**Distance to the site's neighbours and change in volume per atom for point defects in crystals that contain boron**

The table lists distance to the site's neighbours and change in volume per atom for 10 point defects in crystals that contain boron. I calculated all values with PBEsol in GPAW.

| crystal | crystal structure | defect | mean distance to neighbours (Å) | change in volume (%) |
|---|---|---|---|---|
| LaRh2B2C | I4/mmm | Lu-doped, cell of 30 atoms | 2.589 | −1.471 |
| Al2B3As5 | R3m | C-doped, cell of 30 atoms | 1.799 | −4.949 |
| BaAlBO3F2 | P-62c | 16.7% La | 2.805 | −1.047 |
| W3MoB8 | P3m1 | 16.7% Zr | 2.500 | 2.186 |
| Mn2B | I4/mcm | C-doped, cell of 24 atoms | 2.122 | −0.430 |
| B12AsP | R3m | C-doped, cell of 56 atoms | 1.770 | −0.363 |
| ZnIr2B2 | I4/mmm | Au-doped, cell of 25 atoms | 2.781 | 2.255 |
| MgTiB2O6 | R-3 | 25% Cu | 2.112 | −0.417 |
| SrB6 | Pm-3m | Ca-doped, cell of 56 atoms | 3.061 | −0.398 |
| AlBAs2 | I2_12_12_1 | Se-doped, cell of 32 atoms | 2.232 | −0.181 |

Au-doped ZnIr2B2 has the largest change in volume per atom in the table, 2.255 %. C-doped Al2B3As5 has the smallest, −4.949 %. There is no obvious link between the change in volume per atom and the distance to the site's neighbours in these data.